Computed Fermi velocity and density of states near the Fermi level, crystals with the fluorite structure that contain hydrogen

The table below lists the Fermi velocity and density of states near the Fermi level of 9 crystals with the fluorite structure that contain hydrogen, which I calculated with r2SCAN in GPAW 26.7.0. I did not calculate the mean atomic mass. It is fixed by the formula of each crystal.

```
crystal,mean Fermi velocity (×10⁵ m/s),mean atomic mass (u),DOS within 0.2 eV of the Fermi level (states/eV per atom)
HfH2,2.91,60,0.39
LuH2,7.74,59,0.18
CdH2,4.01,38,0.27
ZrH2,2.67,31,0.44
YH2,6.74,30,0.21
CrH2,4.53,18,0.29
VH2,3.50,18,0.46
TiH2,1.98,17,0.55
ScH2,5.92,16,0.22
```

- The Fermi velocity ranges from 1.98 ×10⁵ m/s for TiH2 to 7.74 ×10⁵ m/s for LuH2.
- As a rule in this table, a higher density of states near the Fermi level goes together with a lower Fermi velocity.
- One pair that does not fit is CrH2 (density of states near the Fermi level 0.29 states/eV per atom, Fermi velocity 4.53 ×10⁵ m/s) and CdH2 (density of states near the Fermi level 0.27 states/eV per atom, Fermi velocity 4.01 ×10⁵ m/s). The density of states near the Fermi level of CrH2 is higher, and still its Fermi velocity is higher.
- Replacing one element by the next in its group gives TiH2 1.98 ×10⁵ m/s, ZrH2 2.67 ×10⁵ m/s, HfH2 2.91 ×10⁵ m/s, so the Fermi velocity rises at each step.